Table of density and volume per atom for crystals that contain tantalum

Listed below are 13 crystals that contain tantalum with their density and volume per atom, as calculated with rev-vdW-DF2 in VASP. Mean atomic masses were taken from the composition given by each formula and were not part of the calculated results.

| crystal | structure | density (g/cm³) | mean atomic mass (u) | volume per atom (Å³) |
|---|---|---|---|---|
| LiTaAuCl6 | R3 | 4.8 | 66.40 | 23.040 |
| Ta2Si3Sn2C3 | R3m | 7.8 | 71.96 | 15.321 |
| TaNbW2S8 | P-6m2 | 6.7 | 74.83 | 18.614 |
| Ta3ReS8 | P-6m2 | 7.2 | 82.13 | 18.969 |
| Ta3NbSe8 | R3m | 8.0 | 105.63 | 21.978 |
| Ta3MoSe8 | Imm2 | 8.1 | 105.88 | 21.732 |
| Hf3Ta3Ge2C4 | P3m1 | 10.2 | 105.97 | 17.224 |
| HfTaSe4 | P2/m | 8.1 | 112.55 | 23.082 |
| TaSe2 | R-3m | 8.5 | 112.96 | 22.038 |
| TaPt2Se6 | C2/m | 8.8 | 116.10 | 22.014 |
| TaReTeSe3 | P3m1 | 9.0 | 121.95 | 22.449 |
| Ta2W2Te7S | Cm | 9.1 | 137.90 | 25.267 |
| TaBiTe4 | P-6m2 | 8.3 | 150.05 | 29.997 |

No crystal in the table exceeded Hf3Ta3Ge2C4 in density, which came to 10.2 g/cm³, and none fell below LiTaAuCl6, at 4.8 g/cm³. A higher mean atomic mass mostly went together with a higher density. The tendency did not hold for TaBiTe4 and Hf3Ta3Ge2C4. With a higher mean atomic mass (150.05 u against 105.97 u), TaBiTe4 nevertheless had the lower density of the two (8.3 g/cm³ against 10.2 g/cm³). The volume per atom was 29.997 Å³ for TaBiTe4 and 17.224 Å³ for Hf3Ta3Ge2C4. This difference accounted for TaBiTe4 being the less dense crystal despite its heavier atoms.